Computed electron affinity, ionisation energy and minimum direct gap across sheets that contain copper

The table below lists the electron affinity, ionisation energy and minimum direct gap of 7 sheets that contain copper, calculated with HSE06 in VASP 6.6.1. Before these calculations, all structures were relaxed using PBE+D3(BJ).

```
crystal             form  electron affinity (eV)  ionisation energy (eV)  minimum direct gap (eV)
Cu2WS4          4 layers                     4.2                   6.410                      2.4
LiCuBr2         4 layers                     3.0                   6.676                      3.7
GaCuBr4         2 layers                     4.7                   6.291                      1.7
LiHf2CuSe5  single layer                     4.0                   5.174                      1.2
InCuTe2         3 layers                     3.8                   4.840                      1.1
CuCl            3 layers                     3.0                   6.799                      3.8
CuI         single layer                     2.3                   5.596                      3.3
```

The largest minimum direct gap in the table belongs to CuCl (3.8 eV), the smallest to InCuTe2 (1.1 eV). By and large, ionisation energy increases along with minimum direct gap across these crystals. Against the tendency, CuI shows a larger minimum direct gap than Cu2WS4 (3.3 eV vs. 2.4 eV), while its ionisation energy is lower (5.596 eV vs. 6.410 eV).